Here we look at 10 crystals of space group R-3 that contain oxygen. Their minimum direct gaps were calculated with PBE, using GPAW, and are given in the table. Before these calculations, the crystal structures had been relaxed with r2SCAN. Only the mean atomic mass is not a calculated result here. It follows from the formula alone. These results do not tell us if all the crystals can be made in practice. Some of them have only been described on paper.

```
crystal     mean atomic mass (u)  minimum direct gap (eV)
CaZnC2O6                    22.5                    5.019
AlIn3O6                     46.7                    1.777
Mg6WTeO12                   32.5                    3.525
NaSbO3                      38.5                    3.186
ZnCdC2O6                    29.8                    4.125
Mg6TeSeO12                  27.2                    3.094
AgSbO3                      55.5                    0.209
TiZnO3                      32.2                    3.123
NbCuO3                      40.9                    1.206
TlSbO3                      74.8                    2.552
```

CaZnC2O6 comes out with the largest minimum direct gap in the table, 5.019 eV, while AgSbO3 has the smallest, 0.209 eV. Crystals with a higher mean atomic mass mostly have a smaller minimum direct gap. One case that goes against this is Mg6WTeO12 compared with Mg6TeSeO12. With a mean atomic mass of 32.5 u against 27.2 u, Mg6WTeO12 has the higher mean atomic mass, but its minimum direct gap of 3.525 eV is larger than the 3.094 eV of Mg6TeSeO12.